## Point defects in crystals that contain hafnium: outward shift of the neighbours and gap between filled and empty levels

The table lists outward shift of the neighbours and gap between filled and empty levels for 10 point defects in crystals that contain hafnium. All values were calculated at the PBE+D3(BJ) level with VASP 6.6.1.

```
crystal	crystal structure	defect	mean outward shift of neighbours (Å)	gap between filled and empty levels (eV)
HfSnSe4	P-3m1	Hf-on-Sn antisite, cell of 24 atoms	-0.03	0.00
HfPtS4	P2/m	Pt vacancy, +1.6% biaxial strain in the (100) plane, cell of 23 atoms	0.11	0.00
ZrHfN2Cl2	R3m	Zr vacancy, cell of 23 atoms	0.12	0.23
HfSnSe3S	P3m1	Se-on-Sn antisite, cell of 24 atoms	-0.02	0.25
HfNCl	Pmmn	Cl vacancy, cell of 23 atoms	0.02	0.25
HfSe2	CdI2 type	Hf vacancy, −0.75% biaxial strain in the (0001) plane, cell of 26 atoms	0.01	0.43
Zr2Hf2Se7S	Pm	S-on-Hf antisite (next to 6 Se), cell of 24 atoms	-0.06	0.52
HfSnSeS3	P3m1	S vacancy (site 1 of 3), cell of 23 atoms	0.01	0.54
HfSnS4	P-3m1	S-on-Sn antisite, cell of 24 atoms	-0.10	0.93
HfSeS	P3m1	Hf vacancy, cell of 26 atoms	0.19	1.06
```

Gap between filled and empty levels and outward shift of the neighbours show no clear relation in this table. The 6 crystals that contain sulfur have a mean gap between filled and empty levels of 0.55 eV. For the others, the mean is 0.23 eV.